The table lists distance to the site's neighbours, substitution energy and maximum gap near the Fermi level for 12 copper-doped crystals. All values were calculated with PBEsol in VASP 6.6.1.

```
crystal,crystal structure,defect,mean distance to neighbours (Å),substitution energy (eV),max. gap near the Fermi level (eV)
Li2PtH4,I4/mmm,"Cu-doped, cell of 28 atoms",1.56,2.4,0.87
MgZn2O3,R3,"Cu-doped, cell of 24 atoms",1.98,2.7,0.77
MgZnO2,Pm,"Cu-doped, cell of 24 atoms",1.98,5.0,0.86
HfO2,P2_1/c,"Cu-doped, cell of 24 atoms",2.13,12.0,3.61
ZnSnO3,R-3,"Cu-doped, cell of 40 atoms",2.13,2.5,0.57
ZnO,rock salt,"Cu-doped, cell of 32 atoms",2.14,2.1,0.28
ZnS,P6_3mc,"Cu-doped, +1.6% biaxial strain in the (0001) plane, cell of 32 atoms",2.29,1.7,1.74
ZnIn2S4,spinel,"Cu-doped, cell of 28 atoms",2.30,1.5,1.10
MgZn5Se3S3,P3m1,"Cu-doped, cell of 36 atoms",2.35,1.5,1.31
Zn5HgSe3S3,P3m1,"Cu-doped, cell of 36 atoms",2.37,1.4,0.52
BaMg2P2,P-3m1,"Cu-doped, cell of 30 atoms",2.51,2.0,0.88
ZnPdP4,Pc,"Cu-doped, cell of 24 atoms",2.53,1.4,0.50
```

Crystals with a higher substitution energy mostly have a smaller distance to the site's neighbours. This does not hold for Cu-doped HfO2 and Cu-doped Li2PtH4. Cu-doped HfO2 has the higher substitution energy of the two, 12.0 eV against 2.4 eV. Its distance to the site's neighbours of 2.13 Å is larger than the 1.56 Å of Cu-doped Li2PtH4.

Cu-doped BaMg2P2 against Cu-doped ZnIn2S4 is a further exception. For Cu-doped BaMg2P2 the substitution energy is 2.0 eV, for Cu-doped ZnIn2S4 it is 1.5 eV, so Cu-doped BaMg2P2 has the higher substitution energy. The distance to the site's neighbours of Cu-doped BaMg2P2 is 2.51 Å, which is larger than 2.30 Å. Averaged over the 9 crystals that contain zinc, the substitution energy is 2.2 eV. For the others it is 5.5 eV. The energies are for neutral defects. The reference for exchanged atoms is the pure elements.